# Point defects in crystals that contain magnesium: calculated maximum shift of a host atom and defect formation energy

The following table summarises maximum shift of a host atom and defect formation energy for 12 point defects in crystals that contain magnesium. The values were computed in VASP 6.6.1 at the r2SCAN level.

```
crystal     crystal structure                                                defect  max. shift of a host atom (Å)  defect formation energy (eV)
MgZn3O4                  Amm2     Mg-on-Zn antisite (site 1 of 2), cell of 32 atoms                           0.02                        -2.498
Mg6TeSe3S2               P3m1  Mg vacancy (next to 3 Se and 1 Te), cell of 47 atoms                           0.28                         4.924
MgNi4O8                  R-3m                      O interstitial, cell of 27 atoms                           0.12                         1.649
Mg2CdHgTe4                 Pm            Mg vacancy (site 2 of 2), cell of 31 atoms                           0.27                         4.095
MgCdAg2               Heusler                   Cd-on-Mg antisite, cell of 32 atoms                           0.02                         0.415
MgZn4O5                  R-3m                          Mg vacancy, cell of 39 atoms                           0.15                         7.687
Mg2Si            antifluorite                          Si vacancy, cell of 23 atoms                           0.03                         1.819
Mg3Zn3SeS5               P3m1      Se-on-S antisite (site 5 of 5), cell of 36 atoms                           0.10                         0.243
Mg5ZnO6                 P-6m2             O vacancy (site 4 of 4), cell of 35 atoms                           0.21                         5.079
KMgBi                  P4/nmm                     Ar interstitial, cell of 25 atoms                           0.21                         1.156
Mg2ZnTe2S                P3m1           Te vacancy (next to 4 Mg), cell of 23 atoms                           0.38                         3.654
MgS                 rock salt                           S vacancy, cell of 53 atoms                           0.07                         1.452
```

The maximum shift of a host atom and the defect formation energy tend to rise together, with a larger maximum shift of a host atom usually accompanied by a higher defect formation energy. One departure from this is found for the Te vacancy in Mg2ZnTe2S compared with the Mg vacancy in MgZn4O5. The maximum shift of a host atom is larger for the Te vacancy in Mg2ZnTe2S (0.38 Å against 0.15 Å), but the defect formation energy is lower (3.654 eV against 7.687 eV). For the Mg vacancy in MgZn4O5, a defect formation energy of 7.687 eV is obtained, the highest in the table. The lowest, -2.498 eV, is obtained for the Mg-on-Zn antisite in MgZn3O4. The defects considered are neutral, and the energies refer to atoms exchanged with the pure elements.